# Calculated mean nearest-neighbour distance, density and net spin moment per atom: crystals that contain oxygen

Here 14 crystals that contain oxygen are listed with mean nearest-neighbour distance, density and net spin moment per atom. These values were calculated in VASP with PBEsol.

```
crystal        structure  mean nearest-neighbour distance (Å)  density (g/cm³)  net moment per atom (μB)
NaFeS2O8            C2/m                                1.592             3.01                      0.42
Ca6Ti2CoNiO12        R32                                2.061             4.17                      0.23
ScTi2FeO6             R3                                1.955             4.63                      0.30
Mn3SeO6               R3                                1.914             5.28                      0.70
HfV3O8                Cm                                1.839             5.34                      0.25
FeHO2             Pmn2_1                                1.353             5.38                      0.25
GdYH2O4               Pm                                1.621             5.86                      0.88
NiCu5O8             R-3m                                1.910             6.12                      0.22
CrSnO3               R3c                                2.009             6.60                      0.00
Zn4Fe4CO            Pmmm                                2.098             7.03                      0.97
Ba2RuBiO6          Fm-3m                                2.190             7.51                      0.30
Hf2VMoO8            Cmm2                                1.990             7.67                      0.25
VWO4              Pmn2_1                                1.928             7.93                      0.25
CrSnBi2O6             R3                                2.101             8.69                      0.32
```

At 0.97 μB, Zn4Fe4CO has the largest net spin moment per atom in the table. At the other end stands CrSnO3, with 0.00 μB. Across this table, knowing the density of a crystal says little about its net spin moment per atom.